The table below gives the density of states near the Fermi level and formation energy of 10 crystals of space group Pm, calculated with PBEsol in GPAW.

\begin{tabular}{lrr}
\hline
crystal & DOS within 0.2 eV of the Fermi level (states/eV per atom) & formation energy (eV/atom) \\
\hline
Ge5C3 & 0.11 & 0.5656 \\
Co3NiC2 & 0.61 & 0.0490 \\
VCo3Ni2SiGe2 & 0.90 & -0.2824 \\
PtIr3Ge4 & 0.33 & -0.4136 \\
Ti2Ta2Si3Ge & 0.44 & -0.4300 \\
Ni3IrSi2Ge2 & 0.28 & -0.4889 \\
NiPd3Pt2Si3 & 0.21 & -0.6602 \\
HfTi2IrSi4 & 0.49 & -0.6844 \\
CoPtIr2Si4 & 0.26 & -0.7023 \\
ZrTi2TaSi4 & 0.45 & -0.7934 \\
\hline
\end{tabular}

Of the crystals listed, Ge5C3 has the highest formation energy (0.5656 eV/atom) and ZrTi2TaSi4 the lowest formation energy (-0.7934 eV/atom). In this table the density of states near the Fermi level and the formation energy show no clear relation. Of the crystals listed, 7 contain silicon. Their mean formation energy is -0.5774 eV/atom, compared with 0.0670 eV/atom for the others.